### Defect formation energy, maximum shift of a host atom and outward shift of the neighbours of molybdenum vacancies

For 10 molybdenum vacancies, the defect formation energy, maximum shift of a host atom and outward shift of the neighbours were calculated with PET-OMat-S in UPET 0.3.1 and collected in the table below.

| crystal | crystal structure | defect | defect formation energy (eV) | max. shift of a host atom (Å) | mean outward shift of neighbours (Å) |
|---|---|---|---|---|---|
| WMoN2 | P3m1 | Mo vacancy (site 1 of 2), cell of 31 atoms | 0.1 | 0.2 | 0.00 |
| CrW2MoN4 | P3m1 | Mo vacancy, cell of 31 atoms | 0.5 | 0.2 | 0.00 |
| TaW2MoN4 | P3m1 | Mo vacancy, cell of 31 atoms | 1.4 | 0.3 | 0.03 |
| GaMoAs | Fmm2 | Mo vacancy, +0.8% biaxial strain in the (110) plane, cell of 26 atoms | 1.8 | 0.1 | −0.01 |
| GaMo3 | Pm-3n | Mo vacancy, cell of 31 atoms | 2.4 | 0.1 | −0.01 |
| CrAlMo | I4mm | Mo vacancy, cell of 26 atoms | 2.4 | 0.1 | −0.02 |
| Ti2MoSi2 | P4/mbm | Mo vacancy, cell of 39 atoms | 2.7 | 0.1 | −0.06 |
| ZrMo2 | I4_1/amd | Mo vacancy, −0.8% biaxial strain in the (001) plane, cell of 23 atoms | 2.8 | 0.1 | −0.06 |
| WMo3 | P4/mmm | Mo vacancy (next to 4 Mo and 4 W), cell of 31 atoms | 3.1 | 0.0 | −0.02 |
| WMo2Se4S2 | – | Mo vacancy (next to 4 S and 2 Se), sheet, cell of 26 atoms | 5.5 | 0.1 | 0.01 |

A higher defect formation energy mostly went together with a smaller maximum shift of a host atom. An exception was the Mo vacancy in TaW2MoN4: its defect formation energy of 1.4 eV was higher than the 0.1 eV of the Mo vacancy in WMoN2, yet its maximum shift of a host atom, 0.3 Å, was larger than that of the Mo vacancy in WMoN2, 0.2 Å.

The defects were taken as neutral, and their energies were given for atoms exchanged with the pure elements.